Here we look at 10 point defects in crystals that contain nitrogen. Their maximum gap near the Fermi level and outward shift of the neighbours were calculated in the unnamed code with r2SCAN+D3(BJ), and the table below shows the results.

| crystal | crystal structure | defect | max. gap near the Fermi level (eV) | mean outward shift of neighbours (Å) |
|---|---|---|---|---|
| Al2GaN3 | Cmc2_1 | Ga-on-Al antisite (site 2 of 2), cell of 48 atoms | 3.92 | 0.05 |
| AgCNO | Cmcm | O vacancy, cell of 31 atoms | 2.54 | −0.05 |
| YAl6GaIn4N12 | P1 | N vacancy (site 2 of 12), cell of 23 atoms | 1.90 | −0.01 |
| AlBN2 | Pmc2_1 | N vacancy (next to 2 Al and 2 B), cell of 63 atoms | 1.80 | 0.01 |
| Si2GeN4 | Imma | Si vacancy (4-fold site), cell of 55 atoms | 1.76 | 0.22 |
| Y6ScGaN8 | C2/m | Sc-on-Y antisite (site 1 of 3), cell of 32 atoms | 0.79 | −0.08 |
| SiGe3Sn2N8 | R3m | Sn vacancy (6-fold site), cell of 27 atoms | 0.59 | 0.02 |
| AlIn5N6 | P3m1 | N vacancy (site 6 of 6), cell of 35 atoms | 0.56 | 0.16 |
| AlB2PN2 | Cm | Al vacancy, cell of 35 atoms | 0.42 | 0.04 |
| ZrHf2N4 | Cmcm | Hf-on-Zr antisite, cell of 42 atoms | 0.23 | −0.01 |

The maximum gap near the Fermi level ranges from 0.23 eV for the Hf-on-Zr antisite in ZrHf2N4 up to 3.92 eV for the Ga-on-Al antisite in Al2GaN3. The maximum gap near the Fermi level and the outward shift of the neighbours do not appear to be related in any clear way for these crystals. If we split the table into the 3 crystals that contain gallium and the remaining ones, the mean maximum gap near the Fermi level is 2.20 eV for the first group and 1.13 eV for the second.